Calculated values of formation energy, density, band gap and volume per atom across crystals that contain magnesium

The table that follows reports the formation energy, density, band gap and volume per atom of 14 crystals that contain magnesium, each calculated with r2SCAN in VASP.

```
crystal              formation energy (eV/atom)  density (g/cm³)  band gap (eV)  volume per atom (Å³)
LaMg2 (Cmcm)                            -0.0355             3.67            0.0                  28.3
Mg6Si2SO (C2/m)                         -0.7893             2.34            0.2                  17.8
YMg2 (P6_3/mmc)                         -0.1226             2.93            0.0                  26.0
MgGeO3 (Pnma)                           -2.3046             5.25            3.9                   9.2
Mg2SeS (Ima2)                           -1.5530             2.72            3.4                  24.3
Y2Mg3Ag5 (Amm2)                         -0.0814             5.94            0.0                  22.1
Mg4Pd (Ccce)                            -0.1620             3.11            0.0                  21.8
La4Mg3InAg8 (Pm-3m)                     -0.3000             7.07            0.0                  23.6
MgZnCo2F10 (C2)                         -2.5821             3.94            1.2                  12.0
LaMgAlO4 (Aem2)                         -3.2003             4.59            3.2                  13.1
MgAl2 (Cmcm)                             0.0238             2.43            0.0                  17.8
MgZn8CdSe10 (P3m1)                      -0.8828             5.08            1.5                  23.7
MgZn5Te6 (P-31m)                        -0.3281             6.39            0.0                  24.2
MgGe2B2 (Pnnm)                           0.2893             4.09            0.0                  15.5
```

Among these crystals, La4Mg3InAg8 has the highest density at 7.07 g/cm³, while Mg6Si2SO has the lowest at 2.34 g/cm³. The data give no clear sign that the formation energy depends on the density in this set.

The calculations do not establish that every crystal listed here can be made, and a few of them exist only on paper.